Computed lattice parameter b and band gap, crystals of space group P2 that contain silicon

Listed below are 14 crystals of space group P2 that contain silicon with their lattice parameter b and band gap. All values were calculated with PBE, using SIESTA 5.4.2. Calculations with PBE usually give band gaps below the measured ones.

```
crystal      b (Å)  band gap (eV)
TiTaVSi6    6.5287            0.0
NbVWSi6     6.5045            0.0
TaVMoSi6    6.5027            0.0
ZrSiGeO6    6.1853            4.3
HfSiGeO6    6.1544            4.2
SiGeSnO6    6.0497            2.5
SiGePbO6    5.9251            1.2
SiGeSnPbO8  5.7065            0.2
LaScSi2Ge2  5.6594            0.0
ZrHf2SiO8   5.5244            3.6
SiGe2SnO8   5.4740            1.4
HfSi2SnO8   5.4320            2.9
HfNbSi2O8   5.3756            0.0
ZrHfTiWSi8  4.9109            0.0
```

The lattice parameter b and the band gap show no obvious connection here. The 9 crystals that contain oxygen have a mean band gap of 2.3 eV. The others average 0.0 eV.